### Crystals that contain lithium: band gaps

Using GPAW with revPBE, the band gaps were calculated for 7 crystals that contain lithium. The table below shows what came out. These calculations did not relax the structures themselves. The structures had already been relaxed with PBE. The mean atomic mass is given for reference. It follows from the formula and is not something the calculations produce.

| crystal | structure | band gap (eV) | mean atomic mass (u) |
|---|---|---|---|
| Li5AuCl6 | R3 | 2.8 | 37 |
| LiLaSn2O6 | I-42m | 2.0 | 48 |
| LiBeAs | P4/nmm | 1.4 | 30 |
| NaLiBi2O6 | R3 | 1.3 | 54 |
| KLiSO | P3m1 | 0.8 | 24 |
| Li4Fe3MoP4 | Amm2 | 0.0 | 35 |
| LiGaAg2 | Heusler | 0.0 | 73 |

Sorting the crystals by band gap does not bring any order into the mean atomic mass. In this table, the two properties are not clearly related.

Calculations of this kind do not tell us whether all of these crystals can actually be made. Some of them exist only on paper.